## Crystals with the Heusler structure compared by Debye temperature and Drude plasma energy

This table gives the Debye temperature and Drude plasma energy of 19 crystals with the Heusler structure. The figures were calculated, using PBEsol within the unnamed code.

| crystal | elastic Debye temperature (K) | Drude plasma energy (eV) |
|---|---|---|
| In2CoCu | 267.84 | 5.72 |
| AlRu2Mo | 437.34 | 3.78 |
| YInCu2 | 300.13 | 4.95 |
| ZrAlCu2 | 373.94 | 5.36 |
| Al2CoRu | 580.52 | 5.67 |
| RuWGe2 | 269.52 | 6.19 |
| Ru2SiGe | 455.99 | 6.15 |
| Al2RhRu | 553.96 | 6.30 |
| Ta2IrW | 325.82 | 5.46 |
| AlGaRu2 | 483.12 | 7.14 |
| TaCuRu2 | 342.16 | 5.44 |
| TiNbMo2 | 311.25 | 7.83 |
| AlCuRu2 | 465.15 | 6.64 |
| Ti2AlRu | 315.05 | 3.15 |
| Al2CoCu | 494.17 | 6.23 |
| Li2TiAl | 591.48 | 3.47 |
| TiTaRu2 | 351.91 | 5.07 |
| Al2CoAg | 368.29 | 6.01 |
| Ti2TaW | 235.77 | 7.79 |

Across the table, the Drude plasma energy does not follow the Debye temperature in any clear way. Although TiNbMo2 and Ti2AlRu are almost matched in Debye temperature (311.25 K versus 315.05 K), they are well apart in Drude plasma energy (7.83 eV versus 3.15 eV). The Drude plasma energy ranges from 3.15 eV for Ti2AlRu up to 7.83 eV for TiNbMo2.